Each row gives the calculated density, bulk modulus, formation energy and lattice parameter a for one of 8 crystals of space group Pm-3. The calculations used HSE06, run in the unnamed code.

```json
[
  {"crystal": "RhIrW6", "density (g/cm³)": 18.9, "bulk modulus (GPa)": 335.15, "formation energy (eV/atom)": 0.06, "a (Å)": 4.971},
  {"crystal": "V6CoRh", "density (g/cm³)": 7.7, "bulk modulus (GPa)": 246.52, "formation energy (eV/atom)": -0.24, "a (Å)": 4.658},
  {"crystal": "Ta6AlNi", "density (g/cm³)": 14.5, "bulk modulus (GPa)": 199.13, "formation energy (eV/atom)": -0.06, "a (Å)": 5.122},
  {"crystal": "V6SnSb", "density (g/cm³)": 7.7, "bulk modulus (GPa)": 192.69, "formation energy (eV/atom)": -0.26, "a (Å)": 4.893},
  {"crystal": "V6GeSn", "density (g/cm³)": 7.4, "bulk modulus (GPa)": 195.52, "formation energy (eV/atom)": -0.27, "a (Å)": 4.819},
  {"crystal": "Ta6RhIr", "density (g/cm³)": 17.0, "bulk modulus (GPa)": 253.50, "formation energy (eV/atom)": -0.52, "a (Å)": 5.133},
  {"crystal": "Nb6CoRh", "density (g/cm³)": 9.1, "bulk modulus (GPa)": 219.61, "formation energy (eV/atom)": -0.13, "a (Å)": 5.082},
  {"crystal": "V6SnPb", "density (g/cm³)": 8.7, "bulk modulus (GPa)": 181.54, "formation energy (eV/atom)": 0.00, "a (Å)": 4.937}
]
```

The lattice parameter a ranges from 4.658 Å for V6CoRh to 5.133 Å for Ta6RhIr. Crystals with a higher density tend to have a larger lattice parameter a as well. RhIrW6 and Ta6AlNi depart from this. RhIrW6 has the higher density (18.9 g/cm³ against 14.5 g/cm³), yet its lattice parameter a is smaller (4.971 Å against 5.122 Å). Dividing the table by whether the crystals contain vanadium gives 4 crystals with a mean lattice parameter a of 4.827 Å and a remainder with a mean of 5.077 Å.